## Computed density of states near the Fermi level, mean nearest-neighbour distance and density for crystals that contain lanthanum

For 18 crystals that contain lanthanum, we calculated density of states near the Fermi level, mean nearest-neighbour distance and density with PBE in SIESTA 5.4.2. The results are in the table. Unlike the other columns, the mean atomic mass follows directly from the formula.

| crystal | structure | DOS within 0.2 eV of the Fermi level (states/eV per atom) | mean nearest-neighbour distance (Å) | density (g/cm³) | mean atomic mass (u) |
|---|---|---|---|---|---|
| La6ZnAlC2 | P4/mmm | 1.1 | 2.823 | 5.55 | 95 |
| LaFe3Sn2 | P6/mmm | 0.8 | 2.781 | 7.66 | 91 |
| LaPd | Cmcm | 0.8 | 3.069 | 7.89 | 123 |
| LaFe2P2 | I4/mmm | 0.7 | 2.401 | 6.48 | 63 |
| KLaBi | I4/mmm | 0.7 | 3.523 | 5.10 | 129 |
| RbLaIrO4 | I4mm | 0.6 | 2.158 | 7.84 | 69 |
| La2Al3In | Pmm2 | 0.5 | 2.904 | 5.15 | 79 |
| NaLaIrO4 | I4mm | 0.5 | 2.093 | 7.26 | 60 |
| La2AlAgAu4 | R-3m | 0.5 | 2.908 | 11.16 | 150 |
| La2Al3Pb | Pmm2 | 0.4 | 2.845 | 5.83 | 94 |
| La2NiPdSi4 | Amm2 | 0.4 | 2.577 | 5.96 | 69 |
| LaTiSO2 | P4/mmm | 0.4 | 2.248 | 5.41 | 50 |
| LaRhSi3 | I4mm | 0.4 | 2.560 | 5.92 | 65 |
| La2PtSi6 | Amm2 | 0.4 | 2.561 | 5.69 | 71 |
| La2Be3Sb4 | P-6m2 | 0.3 | 2.594 | 4.93 | 88 |
| La2AlBiO6 | P4/mmm | 0.3 | 2.154 | 6.87 | 61 |
| LaAl2N3 | P-3m1 | 0.2 | 2.203 | 5.61 | 39 |
| LaZnSbS | P4/nmm | 0.1 | 2.820 | 5.86 | 90 |

The mean nearest-neighbour distance is largest for KLaBi, with 3.523 Å, and smallest for NaLaIrO4, with 2.093 Å. Crystals with a higher mean atomic mass mostly have a larger mean nearest-neighbour distance as well. LaFe3Sn2 is an exception. Its mean atomic mass is higher than that of La2Al3In (91 u against 79 u), but its mean nearest-neighbour distance is smaller (2.781 Å against 2.904 Å).